## Mean nearest-neighbour distance, band gap and lattice parameter c of crystals of space group P3m1

Each of the 7 crystals of space group P3m1 in the table was calculated with rMS-RPBEl using VASP 6.6.1, and the columns give their mean nearest-neighbour distance, band gap and lattice parameter c.

```
crystal	mean nearest-neighbour distance (Å)	band gap (eV)	c (Å)
InBN2	1.715	0.804	5.23
MgZnS2	2.389	2.808	6.45
AlBN2	1.653	4.568	4.68
GaBN2	1.662	3.395	4.80
MgCdS2	2.504	2.364	6.69
MgHgS2	2.514	0.991	6.70
ScBN2	1.704	2.359	4.99
```

If we rank the crystals by mean nearest-neighbour distance and then by lattice parameter c, the two rankings are identical. Only one element differs between the members of the series AlBN2 1.653 Å, GaBN2 1.662 Å, InBN2 1.715 Å, moving down a group, and the mean nearest-neighbour distance increases throughout.